## Crystals that contain gallium: density and minimum optical phonon frequency

For 9 crystals that contain gallium, density and minimum optical phonon frequency were calculated with r2SCAN, using VASP.

| crystal | density (g/cm³) | min. optical phonon at Γ (cm⁻¹) |
|---|---|---|
| Al2Ga2SbP3 (Pm) | 3.799 | 71 |
| Ga4SeS3 (Pm) | 3.987 | 69 |
| GaIn3P4 (Amm2) | 4.594 | 56 |
| BaGa2 (P6/mmm) | 5.309 | 78 |
| GaIn3As4 (R3m) | 5.470 | 38 |
| Ga2InSb2As (I-4m2) | 5.513 | 41 |
| Y2ScGaN4 (P4mm) | 5.628 | −230 |
| GaN (P4_2/mnm) | 5.813 | 23 |
| GaInBi2 (P3m1) | 7.061 | 21 |

The highest density belongs to GaInBi2 (7.061 g/cm³), the lowest to Al2Ga2SbP3 (3.799 g/cm³). A lower density is mostly found in crystals whose minimum optical phonon frequency is higher. Compare BaGa2 and Ga4SeS3: the minimum optical phonon frequency is higher for BaGa2 (78 cm⁻¹, against 69 cm⁻¹), but the density is higher (5.309 g/cm³, against 3.987 g/cm³). A negative frequency in the table marks an imaginary mode. Such a mode means the structure is unstable as given.